Gap between filled and empty levels and maximum atomic spin moment, point defects in crystals that contain zirconium

Calculated gap between filled and empty levels and maximum atomic spin moment of 6 point defects in crystals that contain zirconium. Method SCAN, program VASP 6.6.1. Before these calculations, all structures were relaxed with PBEsol.

```
crystal    crystal structure                        defect  gap between filled and empty levels (eV)  max. spin moment of an atom (μB)
Ba2ZrHfO6             P4/mmm                       16.7% N                                     0.000                              0.59
Zr3HfO8                 Amm2                       6.25% N                                     0.878                              0.50
ZrO2                P4_2/nmc     N-doped, cell of 24 atoms                                     0.873                              0.50
ZrHfO4                I4_1md  Hf vacancy, cell of 23 atoms                                     0.541                              0.61
ZrHfTi2O8                 Pm    Sb-doped, cell of 24 atoms                                     0.839                              0.24
Ba2ZrSnO6             P4/mmm     P-doped, cell of 40 atoms                                     0.346                              0.33
```

Maximum atomic spin moment ranges from 0.24 μB for Sb-doped ZrHfTi2O8 to 0.61 μB for the Hf vacancy in ZrHfO4. Here, knowing maximum atomic spin moment says little about gap between filled and empty levels.